### Density of states near the Fermi level and work function, computed for sheets that contain tin

For 8 sheets that contain tin, this entry gives density of states near the Fermi level and work function as obtained from LDA calculations in VASP. All structures were first relaxed with PBE+D3(BJ).

| crystal | form | DOS within 0.2 eV of the Fermi level (states/eV per atom) | work function (eV) |
|---|---|---|---|
| TiSnS4 | single layer | 0.16 | 6.49 |
| HfSnSe4 | 2 layers | 0.25 | 6.07 |
| ZrSnSe4 | 2 layers | 0.25 | 6.07 |
| TiSnSe4 | 2 layers | 0.23 | 6.01 |
| HfSn3Se8 | 2 layers | 0.10 | 6.00 |
| NbSnS4 | single layer | 0.46 | 5.92 |
| GeSnSe4 | 2 layers | 0.15 | 5.91 |
| ZrTi2SnTe8 | single layer | 0.46 | 5.21 |

Between ZrTi2SnTe8, at 5.21 eV, and TiSnS4, at 6.49 eV, lie all other work functions of the table. In this set, the density of states near the Fermi level does not follow the work function in any recognizable way. NbSnS4 and GeSnSe4 have nearly the same work function, 5.92 eV and 5.91 eV, but clearly different densities of states near the Fermi level, 0.46 states/eV per atom and 0.15 states/eV per atom.